Each row holds one of 7 crystals that contain iridium, with its Poisson's ratio, bulk modulus, entropy at 298 K and elastic constant C11 as calculated by PET-OMAD-S in UPET.

| crystal | structure | Poisson's ratio | bulk modulus (GPa) | entropy at 298 K (J/(K·mol of atoms)) | C11 (GPa) |
|---|---|---|---|---|---|
| TaIr3 | Cu3Au type | 0.2377 | 323.1 | 34.5 | 528.2 |
| NbRhIr2 | P4/mmm | 0.2394 | 276.3 | 33.1 | 454.9 |
| V3Ir | Pm-3n | 0.2959 | 235.2 | 27.3 | 407.5 |
| AlCuIr2 | P4/mmm | 0.3113 | 231.7 | 31.5 | 396.2 |
| TaCu2Ir | P4/mmm | 0.3603 | 229.2 | 36.5 | 332.6 |
| TiIrSb | half-Heusler | 0.3832 | 177.8 | 33.4 | 228.4 |
| TiAlAgIr | F-43m | 0.3867 | 176.0 | 34.3 | 198.5 |

Sorting the crystals by elastic constant C11 gives exactly the same order as sorting them by bulk modulus, without exception. TiAlAgIr shows the lowest elastic constant C11 (198.5 GPa), while TaIr3 shows the highest (528.2 GPa).